Below, 8 crystals of four elements are listed together with their minimum direct gap, formation energy and volume per atom. All values were computed in SIESTA 5.4.2 with PBE.

| crystal | minimum direct gap (eV) | formation energy (eV/atom) | volume per atom (Å³) |
|---|---|---|---|
| ScAlInN3 (P2_1) | 2.6 | -1.130 | 13.630 |
| ZrHf2TiO8 (C222) | 2.9 | -3.405 | 13.736 |
| Li2SnPbI6 (P4/m) | 1.1 | -0.852 | 44.842 |
| Al2GaAs2P (Imm2) | 1.6 | -0.486 | 23.022 |
| TaNbAs2O10 (Pm) | 1.2 | -1.724 | 13.776 |
| BaSrAsI (R3m) | 1.9 | -1.687 | 39.646 |
| K2Be2AsP (P-6m2) | 1.1 | -0.422 | 21.704 |
| K2Be2SbAs (P-6m2) | 0.9 | -0.282 | 25.490 |

- No crystal in the table exceeds the formation energy of K2Be2SbAs (-0.282 eV/atom), and none falls below that of ZrHf2TiO8 (-3.405 eV/atom).
- A larger minimum direct gap is, for most entries, accompanied by a lower formation energy.
- ScAlInN3 and TaNbAs2O10 run counter to this tendency. With 2.6 eV, ScAlInN3 has a larger minimum direct gap than TaNbAs2O10 with 1.2 eV, but a higher formation energy: -1.130 eV/atom compared with -1.724 eV/atom.
- The mean formation energy is -0.920 eV/atom for the 5 crystals that contain arsenic and -1.796 eV/atom for all other crystals in the table.

With PBE, volumes usually come out slightly too large, and densities correspondingly slightly too low.